### Calculated mean nearest-neighbour distance and surface energy of films that contain nickel

The values in this table come from EAM calculations in LAMMPS and cover the mean nearest-neighbour distance and surface energy of 13 films that contain nickel.

```
crystal        crystal structure    film  mean nearest-neighbour distance (Å)  surface energy (J/m²)
ZrNi(010)                   Cmcm  20.0 Å                               2.6196                  2.027
CoNiCu2(110)                Pmmm   8.1 Å                               2.4903                  1.657
Zr2Ni(101)                I4/mcm   6.1 Å                               2.6709                  1.904
NiCu3(110)                  Pmmm   6.1 Å                               2.4987                  2.190
NiCu(11-20)                 R-3m   6.3 Å                               2.4839                  2.789
NiCu2(010)                  Immm   3.5 Å                               2.5050                  2.557
NiCu2Ag(110)                P4mm   7.6 Å                               2.5224                  1.311
CoNi2Cu2(110)             I4/mmm   3.5 Å                               2.4806                  1.806
Ta2Ni(101)                I4/mcm   3.8 Å                               2.6052                  2.301
CoNiCu(110)                 Imm2  10.1 Å                               2.4916                  1.726
TiNi3(0001)             P6_3/mmc  10.4 Å                               2.5533                  1.728
Fe2CoNi(001)                Cmcm   4.0 Å                               2.4271                  1.665
Ni2Pd(11-20)               P-3m1   6.5 Å                               2.4896                  1.780
```

The largest mean nearest-neighbour distance belongs to Zr2Ni(101) (2.6709 Å), the smallest to Fe2CoNi(001) (2.4271 Å). The surface energy does not follow the mean nearest-neighbour distance in any clear way here. For NiCu(11-20) and CoNi2Cu2(110), the surface energy differs clearly (2.789 J/m² and 1.806 J/m²), although the mean nearest-neighbour distance is nearly the same (2.4839 Å and 2.4806 Å).